## The band gap and effective electron mass of crystals that contain oxygen compared

Consider the 19 crystals that contain oxygen in the table below, whose band gap and effective electron mass have been obtained from r2SCAN calculations run in Quantum ESPRESSO 7.5. Before these calculations, the structures were relaxed with PBE, a different method.

```
crystal             band gap (eV)  electron mass (mₑ)
LaScO3 (P-3m1)              3.540                 1.6
NaCu3SO (R3m)               2.103                 1.5
LiAgI2O6 (P3)               2.411                 1.1
Li2TiO3 (C2/c)              3.017                 1.1
KNbO3 (R3m)                 2.849                 0.9
NaLaTi2O6 (Amm2)            2.646                 0.9
Ba2ZrTiO6 (Amm2)            3.327                 0.8
ZrSiO4 (P-6m2)              5.359                 0.7
LaMg2TaO6 (C2/m)            3.436                 0.6
LaClO (P4/nmm)              4.970                 0.6
LiHO (Pmc2_1)               5.119                 0.5
BaSrZr2O6 (P4/mmm)          3.798                 0.5
CuScO2 (P3m1)               1.669                 0.5
BaLi2MgP2O8 (P-3)           6.326                 0.5
Al2O3 (Pnnm)                3.915                 0.4
K2O (antifluorite)          2.005                 0.4
Rb2O (R-3m)                 0.407                 0.4
MgO (rock salt)             5.287                 0.3
Na3IO (Pm-3m)               2.554                 0.3
```

Of all the crystals in the table, BaLi2MgP2O8 has the largest band gap, 6.326 eV, and Rb2O the smallest, 0.407 eV. No clear connection between the effective electron mass and the band gap can be read from these values. Among the crystals, 3 contain magnesium. Their mean band gap is 5.016 eV, against 3.106 eV for the others.